# Point defects in crystals that contain cobalt: density of states near the Fermi level, defect formation energy and outward shift of the neighbours

For 15 point defects in crystals that contain cobalt, density of states near the Fermi level, defect formation energy and outward shift of the neighbours were calculated with the unnamed plane-wave code at the PBE level, and the results are collected below.

| crystal | crystal structure | defect | DOS within 0.4 eV of the Fermi level (states/eV per atom) | defect formation energy (eV) | mean outward shift of neighbours (Å) |
|---|---|---|---|---|---|
| CoNiGe2 | Pmn2_1 | Co vacancy, cell of 31 atoms | 0.43 | 1.0 | 0.00 |
| Co4NiSi10 | C2/m | Ni-on-Co antisite (site 2 of 2), cell of 30 atoms | 0.26 | 0.1 | 0.02 |
| Al4CoCu2Ir | Cmm2 | Al-on-Co antisite, cell of 32 atoms | 0.29 | 3.0 | 0.05 |
| MnCo2Ni | Pmm2 | Ni-on-Co antisite (next to 6 Co, 4 Mn and 2 Ni), cell of 32 atoms | 1.41 | -0.2 | 0.01 |
| Al2CoRu | Heusler | Al-on-Co antisite, cell of 32 atoms | 0.34 | 0.7 | 0.11 |
| La2FeCoSi2 | P-4m2 | Fe-on-Si antisite, cell of 24 atoms | 0.78 | 2.7 | -0.02 |
| Al6CoNi3Ru2 | Cmmm | Al-on-Ni antisite (8-fold site), cell of 36 atoms | 0.45 | 1.4 | 0.11 |
| YGa5Co | P4/mmm | Co-on-Ga antisite (12-fold site), cell of 28 atoms | 0.42 | 0.8 | -0.09 |
| AlCo | P2_13 | Al-on-Co antisite, cell of 32 atoms | 0.81 | 1.2 | 0.04 |
| Al2CoCu | P4/mmm | Cu-on-Al antisite, cell of 32 atoms | 0.42 | 0.9 | -0.01 |
| Ti4Co7Ge6 | Im-3m | Co-on-Ge antisite, cell of 34 atoms | 0.68 | 1.3 | 0.00 |
| FeCoNi | P3m1 | Fe vacancy, cell of 26 atoms | 1.19 | 1.5 | -0.03 |
| CoSi2 | fluorite | Si vacancy, cell of 23 atoms | 0.45 | 1.7 | -0.01 |
| CoNi2B3 | Amm2 | B vacancy (site 1 of 4), cell of 35 atoms | 0.46 | 0.7 | -0.08 |
| Co9S8 | Fm-3m | Co-on-S antisite (4-fold site), cell of 34 atoms | 0.53 | 3.3 | 0.09 |

No clear connection between outward shift of the neighbours and density of states near the Fermi level appears in these results. Of the crystals listed, 5 contain aluminium. Their mean outward shift of the neighbours is 0.06 Å, while the remaining ones average -0.01 Å.

The defects are neutral, and their energies are for atoms exchanged with the pure elements.